**Calculated band gaps of crystals that contain bismuth**

Listed below are 9 crystals that contain bismuth together with their band gaps, as calculated with PBE0@PBE using GPAW 26.7.0. The crystal structures used in these calculations had previously been relaxed with PBE. The mean atomic mass in the table is not a calculated result but follows directly from the chemical formula.

```
crystal       structure  mean atomic mass (u)  band gap (eV)
LaGa2BiO6        P4/mmm                  58.3            4.6
KHf2BiO6         P4/mmm                  70.1            4.2
Ba2ZnBiSb          Ima2                 134.2            1.2
Ga2InBiO6            R3                  55.9            3.6
Li2NbBiO6            R3                  41.2            3.5
LiBiO3             R-3c                  52.8            2.2
Rb2Al2BiSbO7       P3m1                  51.4            5.3
Al2BiAsO6            Pm                  43.4            5.3
K2BiSbO6             R3                  50.5            3.6
```

Knowing the mean atomic mass of a crystal in this table gives no clear indication of its band gap. The calculations say nothing about whether these crystals can all be made. Some of them exist only on paper.